Crystals of space group Pm compared by bulk moduli

For 10 crystals of space group Pm, the bulk moduli were calculated with PBEsol, using GPAW 26.7.0. The results are collected in the table that follows. No calculation was needed for the mean atomic mass, which is fixed by the composition of each crystal.

```
crystal      bulk modulus (GPa)  mean atomic mass (u)
Cd2Hg2Se3S                 52.8                 111.9
ZnCd3Te2SeS                46.6                  96.1
ZnCd2HgSe3S                55.8                  95.0
ZnSnSe2                    35.7                  85.5
AlGaIn2Se4                 34.0                  80.3
GeSnS2                     45.4                  63.9
AlInAsP                    70.0                  61.9
BaSrTe2O6                  51.4                  57.6
Al2In2SeS3                 32.7                  57.3
HfSi2GeO8                 259.4                  36.3
```

Within this set, mean atomic mass and bulk modulus vary without an evident link. A mean bulk modulus of 42.9 GPa is found for the 6 entries that contain selenium, compared with 106.5 GPa for the rest.